Rigid-ion Morse calculations in LAMMPS give the elastic constant C33, minimum optical phonon frequency and mean nearest-neighbour distance shown below for 11 crystals that contain oxygen.

| crystal | C33 (GPa) | min. optical phonon at Γ (cm⁻¹) | mean nearest-neighbour distance (Å) |
|---|---|---|---|
| ZrO2 (rutile) | 484.17 | 145.8 | 2.0912 |
| SrCaGe2O6 (P4/mmm) | 302.97 | 144.5 | 2.0405 |
| SrSc2TiO6 (R3) | 248.32 | 134.4 | 2.0385 |
| Ca6Ti2ZnCoO12 (R32) | 279.70 | 105.4 | 2.0641 |
| AlCuSn2O6 (R3) | 293.31 | 81.8 | 1.9552 |
| Ba2SrZr3O9 (P-3m1) | 285.14 | 81.0 | 2.2629 |
| Mg2Ge3O8 (P6_3mc) | 205.44 | 71.7 | 1.8988 |
| MgZn4O5 (R3m) | 233.65 | 54.7 | 1.9643 |
| MgCo4O5 (R3m) | 199.72 | 54.6 | 1.9833 |
| SiGeSn2O8 (I-4) | 161.37 | 44.9 | 1.7523 |
| Ca4ZnO5 (I4/m) | 263.21 | -146.9 | 2.2440 |

With 484.17 GPa, ZrO2 tops the table in elastic constant C33. At the bottom is SiGeSn2O8, with 161.37 GPa. Where the minimum optical phonon frequency is higher, the elastic constant C33 is usually higher too. This does not hold for SrSc2TiO6 and Ba2SrZr3O9. Although SrSc2TiO6 has the higher minimum optical phonon frequency (134.4 cm⁻¹ against 81.0 cm⁻¹), its elastic constant C33 of 248.32 GPa is lower than the 285.14 GPa of Ba2SrZr3O9. Likewise, Mg2Ge3O8 has a higher minimum optical phonon frequency than Ca4ZnO5 (71.7 cm⁻¹ versus -146.9 cm⁻¹) but a lower elastic constant C33 (205.44 GPa versus 263.21 GPa). Frequencies listed as negative are imaginary. Their presence means the structure is not stable in this form.